## Point defects in crystals that contain zinc: distance to the site's neighbours and change in volume per atom

Values of distance to the site's neighbours and change in volume per atom were computed with PBEsol in VASP 6.6.1 for 8 point defects in crystals that contain zinc. They are listed below.

```
crystal     crystal structure                      defect  mean distance to neighbours (Å)  change in volume (%)
Mg7ZnO8                  Cmmm                    14.3% Au                            2.265                  6.10
Cu2ZnSnS4                 I-4                      25% Cl                            2.594                  2.07
Zn4CdSe4S                 R3m  Ga-doped, cell of 30 atoms                            2.535                  1.41
Zn5SeS4                    Cm  Au-doped, cell of 30 atoms                            2.438                  0.56
Zn3MoN4                Pmn2_1   C-doped, cell of 32 atoms                            2.004                  0.48
Zn7Mo                   Fm-3m  Ag-doped, cell of 32 atoms                            2.732                  0.44
ZnO                 rock salt  Li-doped, cell of 32 atoms                            2.168                 -1.18
Zn2Cd5Se6S                R3m                      20% Li                            2.567                 -2.39
```

The values show no clear connection between change in volume per atom and distance to the site's neighbours. Mg7ZnO8 with 14.3% Au has the largest change in volume per atom (6.10 %) and Zn2Cd5Se6S with 20% Li the smallest (-2.39 %).